# Table of density and volume per atom for crystals that contain ruthenium

The table lists density and volume per atom for 15 crystals that contain ruthenium, calculated with SevenNet-0 in SevenNet 0.13.0. The mean atomic mass requires no calculation, only the formula.

| crystal | mean atomic mass (u) | density (g/cm³) | volume per atom (Å³) |
|---|---|---|---|
| Ca2RuSnO6 (I4/m) | 40 | 5.25 | 12.521 |
| RuWMoO9 (P4mm) | 44 | 5.09 | 14.256 |
| Al2NiRu (P4/mmm) | 53 | 6.85 | 12.952 |
| Al4Ni2RhRu (R-3m) | 54 | 6.93 | 12.856 |
| CoRuSiGe (P4mm) | 65 | 8.73 | 12.402 |
| Al4Co2PtRu (Cmmm) | 65 | 8.45 | 12.828 |
| Ru2SiGe (P2_1) | 76 | 8.94 | 14.071 |
| TaRuPb2O6 (P4/mmm) | 79 | 9.86 | 13.348 |
| NbAlRu2 (P4/mmm) | 81 | 9.03 | 14.800 |
| PdRu3SiGe3 (Pm) | 82 | 8.94 | 15.214 |
| NbRu (P4/mmm) | 97 | 9.96 | 16.174 |
| RhRu (P4/nmm) | 102 | 11.80 | 14.346 |
| HgRu3B (Pm-3m) | 103 | 11.90 | 14.367 |
| Fe2RuPb (Heusler) | 105 | 11.43 | 15.254 |
| PtRu3 (Imm2) | 125 | 14.34 | 14.425 |

Of all entries, NbRu has the largest volume per atom and CoRuSiGe the smallest volume per atom, at 16.174 Å³ and 12.402 Å³. Crystals with a higher mean atomic mass mostly have a larger volume per atom. PtRu3 is an exception: its mean atomic mass is higher than that of NbRu (125 u against 97 u), yet its volume per atom is smaller (14.425 Å³ against 16.174 Å³).